## Results: basal-plane Drude plasma energy, product of resistivity and mean free path and lattice parameter a for crystals of space group P4/mmm

The table below lists the basal-plane Drude plasma energy, product of resistivity and mean free path and lattice parameter a of 8 crystals of space group P4/mmm, which I calculated with PBEsol in SIESTA. The mean atomic mass needs no calculation beyond the formula itself.

| crystal | basal-plane Drude plasma energy (eV) | resistivity × mean free path (×10⁻¹⁶ Ω m²) | a (Å) | mean atomic mass (u) |
|---|---|---|---|---|
| TiAl | 5.074 | 8.7 | 2.8000 | 37 |
| TiGa | 5.233 | 9.5 | 2.7902 | 59 |
| NiRh | 7.338 | 4.1 | 2.6149 | 81 |
| TaAl | 4.715 | 13.1 | 2.8036 | 104 |
| CuAu | 8.979 | 7.7 | 2.8869 | 130 |
| PtRh | 8.869 | 3.3 | 2.7234 | 149 |
| AgPt | 7.666 | 8.3 | 2.7438 | 151 |
| SnPb | 9.519 | 8.1 | 3.4429 | 163 |

As a rule in this table, a higher basal-plane Drude plasma energy goes together with a higher mean atomic mass. TiGa and TaAl go against this. TiGa has the higher basal-plane Drude plasma energy of the two, 5.233 eV compared with 4.715 eV, but its mean atomic mass, 59 u, is lower than the 104 u of TaAl. The basal-plane Drude plasma energy ranges from 4.715 eV for TaAl to 9.519 eV for SnPb.